**Lattice parameter b, mean nearest-neighbour distance and lattice parameter c for a set of crystals of space group F222**

This table gives calculated values of the lattice parameter b, mean nearest-neighbour distance and lattice parameter c for 12 crystals of space group F222. The calculations used PBE as implemented in GPAW.

| crystal | b (Å) | mean nearest-neighbour distance (Å) | c (Å) |
|---|---|---|---|
| HfNbGe4 | 8.8317 | 2.6917 | 9.039 |
| TiTaGe4 | 8.6989 | 2.6490 | 8.876 |
| TiPdSi | 8.4722 | 2.6145 | 8.842 |
| TiAl4Mo | 8.3715 | 2.6945 | 9.136 |
| ZrTiSi4 | 8.5122 | 2.6072 | 8.794 |
| TaNiSi2Ge2 | 8.1660 | 2.6998 | 9.331 |
| TiNbGe4 | 8.6999 | 2.6501 | 8.886 |
| ScVSi4 | 8.3340 | 2.5607 | 8.643 |
| TiMoSi4 | 8.2810 | 2.5208 | 8.583 |
| TiVSi2Ge2 | 8.3483 | 2.5590 | 8.612 |
| TaNbSi4 | 8.5129 | 2.5556 | 8.686 |
| VNiSi2Ge2 | 7.9904 | 2.6388 | 9.150 |

There is a tendency for a larger lattice parameter c to go with a larger mean nearest-neighbour distance. One counterexample is VNiSi2Ge2, whose lattice parameter c of 9.150 Å is larger than that of HfNbGe4 (9.039 Å), although its mean nearest-neighbour distance, 2.6388 Å, is smaller than the 2.6917 Å of HfNbGe4. The largest mean nearest-neighbour distance in the table belongs to TaNiSi2Ge2 (2.6998 Å), the smallest to TiMoSi4 (2.5208 Å).